For 13 crystals that contain scandium, the elastic constant C44, volume per atom and bulk modulus were calculated with SevenNet-0+D3(BJ). The calculations were performed with SevenNet 0.13.0, and the results are collected in the table.

```json
[
  {"crystal": "YScAl2O6", "structure": "P-3m1", "C44 (GPa)": 129, "volume per atom (Å³)": 11.12, "bulk modulus (GPa)": 186.0},
  {"crystal": "Sc4ZrTi2O12", "structure": "R-3", "C44 (GPa)": 106, "volume per atom (Å³)": 11.33, "bulk modulus (GPa)": 177.3},
  {"crystal": "Sc4Zr2TiO12", "structure": "R-3", "C44 (GPa)": 105, "volume per atom (Å³)": 11.63, "bulk modulus (GPa)": 177.0},
  {"crystal": "ScInN2", "structure": "I4_1/amd", "C44 (GPa)": 100, "volume per atom (Å³)": 11.99, "bulk modulus (GPa)": 183.1},
  {"crystal": "Y2ScInN4", "structure": "R3m", "C44 (GPa)": 77, "volume per atom (Å³)": 13.16, "bulk modulus (GPa)": 162.9},
  {"crystal": "Sc2AsPO8", "structure": "I-4m2", "C44 (GPa)": 69, "volume per atom (Å³)": 11.17, "bulk modulus (GPa)": 155.2},
  {"crystal": "ScTaGe2O8", "structure": "I-4m2", "C44 (GPa)": 69, "volume per atom (Å³)": 11.38, "bulk modulus (GPa)": 205.8},
  {"crystal": "ScIn3O6", "structure": "P-3m1", "C44 (GPa)": 54, "volume per atom (Å³)": 13.43, "bulk modulus (GPa)": 155.4},
  {"crystal": "ScSbTeSe2", "structure": "R3m", "C44 (GPa)": 15, "volume per atom (Å³)": 26.47, "bulk modulus (GPa)": 42.4},
  {"crystal": "Sc2Sb2Te5Se", "structure": "R3m", "C44 (GPa)": 11, "volume per atom (Å³)": 29.00, "bulk modulus (GPa)": 42.0},
  {"crystal": "SrLi3ScTe4", "structure": "P-43m", "C44 (GPa)": 5, "volume per atom (Å³)": 32.80, "bulk modulus (GPa)": 28.3},
  {"crystal": "Sc2Br3Cl3", "structure": "R3", "C44 (GPa)": 3, "volume per atom (Å³)": 27.51, "bulk modulus (GPa)": 11.6},
  {"crystal": "Sc2I3Br3", "structure": "R3", "C44 (GPa)": 3, "volume per atom (Å³)": 34.41, "bulk modulus (GPa)": 11.3}
]
```

Where the bulk modulus is higher, the elastic constant C44 is mostly higher too. One deviation from the trend is found when ScTaGe2O8 is compared with Sc4Zr2TiO12: with a higher bulk modulus (205.8 GPa against 177.0 GPa), ScTaGe2O8 nevertheless has an elastic constant C44 that is lower (69 GPa against 105 GPa). A mean elastic constant C44 of 10 GPa is obtained for the 3 crystals that contain tellurium, compared with 72 GPa for the rest.